# Calculated maximum zone-centre phonon frequency without LO shift, minimum optical phonon frequency and volume per atom for crystals that contain rhenium

For 7 crystals that contain rhenium I have put together the maximum zone-centre phonon frequency without LO shift, minimum optical phonon frequency and volume per atom below. None of these numbers are measured. They come from PET-MAD-S 1.6 calculations run in UPET 0.3.1. Unlike the other columns, the mean atomic mass is simply worked out from the formula and is not a computed result.

```
crystal   structure  max. phonon at Γ, no LO shift (cm⁻¹)  min. optical phonon at Γ (cm⁻¹)  volume per atom (Å³)  mean atomic mass (u)
ReMoO6         P4mm                                900.47                              −29                  13.5                  47.3
ReW3           P2/m                                194.32                              101                  15.6                 184.4
AlRe3         Fm-3m                                314.80                              101                  14.4                 146.4
TaNbRe2        P2/m                                221.35                               98                  16.1                 161.6
TiRe           Cmmm                                262.06                              201                  15.2                 117.0
Re2N3F3          C2                               1139.32                              151                  12.7                  58.9
ReWMoSe9       P3m1                                307.33                              −53                  30.8                  98.1
```

The volume per atom and the maximum zone-centre phonon frequency without LO shift mostly move in opposite directions here, with a larger volume per atom usually meaning a lower maximum zone-centre phonon frequency without LO shift. An example that does not fit is ReWMoSe9, whose volume per atom of 30.8 Å³ is larger than the 15.6 Å³ of ReW3, while its maximum zone-centre phonon frequency without LO shift, at 307.33 cm⁻¹, is higher than the 194.32 cm⁻¹ of ReW3.

One point about the table: the negative entries are imaginary frequencies, written with a minus sign. If any are present, the structure is not stable in its current form.